### Crystals of three elements: volumes per atom

For this table we took 8 crystals of three elements and ran PBE calculations in VASP 6.6.1 to get their volumes per atom. The mean atomic mass column came from the formulas, not from the calculations.

```
crystal	volume per atom (Å³)	mean atomic mass (u)
HfAl3N4 (I4/mmm)	9.59	39
SrAlO4 (I4/mmm)	12.98	30
In2Ge2O7 (C2/m)	13.48	44
Be3CdSe4 (P4/mmm)	18.12	57
IrSi4Ge2 (P4/mmm)	19.76	64
MgSc2Br (P-4m2)	26.44	49
La2Y2O (I4mm)	29.89	94
In2SbAs (I-42d)	32.90	107
```

For volume per atom, the range ran from 9.59 Å³ for HfAl3N4 up to 32.90 Å³ for In2SbAs. Crystals whose volume per atom was larger usually had a mean atomic mass that was higher as well, with some exceptions. Take SrAlO4 and HfAl3N4. SrAlO4 had a larger volume per atom (12.98 Å³ vs. 9.59 Å³) but a lower mean atomic mass (30 u vs. 39 u), which went against the trend.